# Density, band gap and volume per atom of crystals that contain oxygen

Here you find calculated density, band gap and volume per atom for 10 crystals that contain oxygen. The method is r2SCAN+D3(BJ), and the program is the unnamed code. No calculation is needed for the mean atomic mass. The formula gives it.

| crystal | structure | density (g/cm³) | band gap (eV) | mean atomic mass (u) | volume per atom (Å³) |
|---|---|---|---|---|---|
| H3C8N2O2 | P2_1 | 1.671 | 1.48 | 10.61 | 10.5 |
| Si3GeO8 | P3m1 | 2.225 | 5.54 | 23.74 | 17.7 |
| SnSiO4 | P-6m2 | 2.635 | 3.58 | 35.13 | 22.1 |
| Ti2AlO5 | Cmcm | 3.939 | 0.00 | 25.34 | 10.7 |
| MgSi2SnO7 | C2 | 4.208 | 4.45 | 28.29 | 11.2 |
| SrCaO4 | I422 | 4.263 | 3.30 | 31.95 | 12.4 |
| NbAlO4 | C2/m | 4.356 | 4.05 | 30.65 | 11.7 |
| SrZrSeO2 | P4/mmm | 5.132 | 2.31 | 57.96 | 18.8 |
| NbO2 | R3m | 5.638 | 0.00 | 41.63 | 12.3 |
| Zn5CdTe5O | P3m1 | 5.752 | 0.28 | 91.11 | 26.3 |

As a rule, a higher mean atomic mass comes with a larger volume per atom. There may be exceptions. The trend is not strict. For NbAlO4 the mean atomic mass is 30.65 u, for Si3GeO8 it is 23.74 u. So NbAlO4 has the higher mean atomic mass. But the volume per atom of NbAlO4 (11.7 Å³) is smaller than that of Si3GeO8 (17.7 Å³).